# Band gap and effective electron mass for crystals that contain scandium

Calculated values of band gap and effective electron mass for 14 crystals that contain scandium follow. Method: r2SCAN. Program: VASP 6.6.1.

| crystal | structure | band gap (eV) | electron mass (mₑ) |
|---|---|---|---|
| YSc2In2N5 | Cmmm | 1.06 | 0.170 |
| Y6ScBN8 | P2/m | 0.74 | 0.238 |
| Sc4S3O3 | P2/m | 0.46 | 0.253 |
| YSc2GaN4 | Cmmm | 0.90 | 0.285 |
| Sc6AlGa3N10 | Amm2 | 0.80 | 0.289 |
| Sc6Al3InN10 | Amm2 | 0.76 | 0.297 |
| Ca2ScSbO6 | P4/mmm | 2.16 | 0.382 |
| ScAl2GaP4 | Pm | 1.82 | 0.383 |
| Sc4AlIn3N8 | Pm | 1.55 | 0.462 |
| Sc5GaN6 | P-6m2 | 1.38 | 0.565 |
| ScAl4InN6 | C2/m | 2.93 | 0.601 |
| ScH2F | P4/mmm | 2.68 | 0.942 |
| ScTaNbAlO8 | Cm | 3.78 | 1.207 |
| Sc3GaO6 | R3 | 4.88 | 1.889 |

The largest effective electron mass belongs to Sc3GaO6, at 1.889 mₑ. The smallest effective electron mass belongs to YSc2In2N5, at 0.170 mₑ. A larger band gap mostly goes with a larger effective electron mass in this table. Compare YSc2In2N5 and Sc6Al3InN10: band gap 1.06 eV against 0.76 eV, effective electron mass 0.170 mₑ against 0.297 mₑ. Despite the larger band gap, YSc2In2N5 has the smaller effective electron mass. Ca2ScSbO6 and Sc5GaN6 also go against the tendency. The band gap of Ca2ScSbO6 is larger (2.16 eV vs. 1.38 eV), but its effective electron mass (0.382 mₑ) is smaller than that of Sc5GaN6 (0.565 mₑ). Of the listed crystals, 4 contain oxygen. Their mean effective electron mass is 0.933 mₑ, against 0.423 mₑ for the remainder.